Calculations with MACE-MPA-0 in MACE give the longitudinal speed of sound, mean nearest-neighbour distance and Debye temperature shown here. The set holds 10 crystals of space group P-6m2.

```
crystal	longitudinal speed of sound (km/s)	mean nearest-neighbour distance (Å)	elastic Debye temperature (K)
TaVC2	7.350	2.079	626.06
Ti4CrAlN2	7.575	2.254	617.43
ScCo4Si	6.146	2.425	448.49
Sc2ZnGeO6	6.433	1.947	446.50
Al2Ni3Cu	5.954	2.396	442.97
NdMn6SiGe5	5.362	2.556	435.17
YFeNi3Cu	5.552	2.511	404.30
Ru4WMo3	5.645	2.734	357.72
La2GaNi8Cu	4.906	2.532	347.83
CaMg9FeCo	5.054	2.789	344.23
```

At the top of the range is CaMg9FeCo, with the largest mean nearest-neighbour distance: 2.789 Å. At the bottom is Sc2ZnGeO6, with 1.947 Å. Mean nearest-neighbour distance and Debye temperature tend to move in opposite directions. Where the mean nearest-neighbour distance is larger, the Debye temperature is mostly lower. Not every crystal fits. Ti4CrAlN2 has a larger mean nearest-neighbour distance than Sc2ZnGeO6 (2.254 Å against 1.947 Å), but a higher Debye temperature (617.43 K against 446.50 K).